Crystals of three elements and their elastic constant C44, density, Debye temperature and shear modulus

The table below lists elastic constant C44, density, Debye temperature and shear modulus for 13 crystals of three elements. All values were calculated with PET-MAD-S 1.6 in UPET.

| crystal | structure | C44 (GPa) | density (g/cm³) | elastic Debye temperature (K) | shear modulus (GPa) |
|---|---|---|---|---|---|
| K6ZnTe4 | P6_3mc | 10.0 | 3.153 | 154.77 | 7.84 |
| LiBeSb | P6_3/mmc | 10.4 | 3.868 | 314.86 | 25.66 |
| Al3SbAs2 | I-4m2 | 46.4 | 3.898 | 339.05 | 35.02 |
| Cs2HfI6 | Fm-3m | 7.0 | 4.977 | 98.07 | 5.48 |
| GaCuSe2 | P-4m2 | 39.9 | 5.534 | 270.64 | 28.58 |
| GeSn2Pb3 | P3m1 | 14.0 | 7.079 | 149.01 | 15.52 |
| Ta2Al5Cu | P4/mmm | 113.0 | 7.627 | 504.53 | 110.87 |
| TaNbSi2 | R-3m | 122.9 | 8.191 | 368.39 | 65.51 |
| TaVSi | P3m1 | 79.5 | 9.203 | 260.54 | 34.36 |
| TiNbRu2 | Heusler | 77.8 | 9.270 | 412.22 | 88.50 |
| AlCuRu2 | Heusler | 142.4 | 9.356 | 424.80 | 83.84 |
| Au4IN | I-4m2 | 18.8 | 12.871 | 151.03 | 19.02 |
| Ta4CN | P312 | 157.2 | 15.313 | 398.85 | 125.59 |

Ta4CN comes out with the highest density, 15.313 g/cm³. At the other end is K6ZnTe4, with 3.153 g/cm³. Crystals with a higher density mostly have a higher elastic constant C44 as well. It is a tendency, not a strict rule. Compare Au4IN with Ta2Al5Cu. Au4IN has the higher density of the two, 12.871 g/cm³ against 7.627 g/cm³. Its elastic constant C44 is still lower, 18.8 GPa against 113.0 GPa.